# Films that contain germanium: surface energy and mean nearest-neighbour distance

The table covers 7 films that contain germanium. Its columns give the surface energy and mean nearest-neighbour distance, as calculated with MACE-MPA-0 in MACE 0.3.16.

\begin{tabular}{lrrrr}
\hline
crystal & crystal structure & film & surface energy (J/m²) & mean nearest-neighbour distance (Å) \\
\hline
SiGeO4(010) & Cmmm & 6.2 Å & 0.8 & 1.800 \\
Al2Ga2GeO8(001) & C2/m & 15.2 Å & 1.1 & 1.842 \\
Al4GeO8(001) & C2/m & 15.2 Å & 1.3 & 1.802 \\
ZnCo2Ge(110) & Heusler & 8.0 Å & 1.3 & 2.446 \\
Ti2CoAuGe2(100) & Pmn2\_1 & 7.6 Å & 1.5 & 2.434 \\
Ni2SiGe(010) & Pmc2\_1 & 16.8 Å & 1.9 & 2.308 \\
MoGe2(001) & Pnma & 12.8 Å & 2.0 & 2.603 \\
\hline
\end{tabular}

Of the crystals in the table, MoGe2(001) has the largest mean nearest-neighbour distance, at 2.603 Å. SiGeO4(010) has the smallest, at 1.800 Å. The table shows a tendency. The larger the mean nearest-neighbour distance, the higher the surface energy, in most cases.

The tendency does not hold for ZnCo2Ge(110) and Ni2SiGe(010). The mean nearest-neighbour distance of ZnCo2Ge(110) is larger: 2.446 Å against 2.308 Å. But its surface energy is lower: 1.3 J/m² against 1.9 J/m². SiGeO4(010) and Al4GeO8(001) show how the surface energy can differ at a similar mean nearest-neighbour distance. The mean nearest-neighbour distance is 1.800 Å and 1.802 Å. The surface energy is 0.8 J/m² and 1.3 J/m².